Properties of crystals of three elements: net spin moments per atom

Using VASP 6.6.1, the net spin moments per atom of 13 crystals of three elements were calculated with LDA. The results are tabulated below. All structures had previously been relaxed using r2SCAN. The mean atomic mass was obtained from the formula, not from the calculations.

\begin{tabular}{lrrr}
\hline
crystal & structure & mean atomic mass (u) & net moment per atom (μB) \\
\hline
Co4NiGe & P-6m2 & 61.18 & 0.82 \\
Ti2CoW & P4/mmm & 84.63 & 0.00 \\
TiV3Mo8 & P-4m2 & 80.69 & 0.07 \\
Co3Au3Sn2 & R-3m & 125.64 & 0.43 \\
Fe6Co5Ni & Cmmm & 57.37 & 2.11 \\
MnWB4 & P2\_1/m & 47.00 & 0.00 \\
Co2Ni4Pt3 & C2/m & 104.21 & 0.80 \\
MnRhSb & half-Heusler & 93.20 & 1.06 \\
CrGeO3 & R-3 & 34.52 & 0.00 \\
MnW3B8 & Pm & 57.74 & 0.00 \\
TaFeO4 & C2/m & 50.13 & 0.82 \\
AlCo2Si & P2\_1 & 43.23 & 0.07 \\
TiV3W8 & P-4m2 & 139.28 & 0.06 \\
\hline
\end{tabular}

Within this set, the net spin moment per atom and the mean atomic mass vary without a clear connection. Averaged over the 3 crystals that contain nickel, the net spin moment per atom is 1.24 μB. The remaining crystals average 0.25 μB.